**Crystals with the fcc structure: product of resistivity and mean free path and Drude plasma energy**

Calculations with r2SCAN in VASP supply the product of resistivity and mean free path and Drude plasma energy of the 9 crystals with the fcc structure shown below. Structural relaxation preceded these calculations and was carried out with PBEsol.

```
crystal	resistivity × mean free path (×10⁻¹⁶ Ω m²)	Drude plasma energy (eV)
Ru	3.46	10.9
Ir	3.70	10.9
Rh	3.21	10.5
Au	8.38	9.2
Pt	3.54	9.0
Co	5.62	8.1
Pd	4.33	7.5
Li	9.36	7.0
Ca	12.35	4.6
```

Crystals with a higher Drude plasma energy tend, on the whole, to have a smaller product of resistivity and mean free path. An exception is found in Au and Pd. The Drude plasma energy of Au is higher (9.2 eV against 7.5 eV), but its product of resistivity and mean free path, at 8.38 ×10⁻¹⁶ Ω m², is larger than that of Pd, at 4.33 ×10⁻¹⁶ Ω m². The largest product of resistivity and mean free path in the table belongs to Ca (12.35 ×10⁻¹⁶ Ω m²). The smallest is that of Rh (3.21 ×10⁻¹⁶ Ω m²).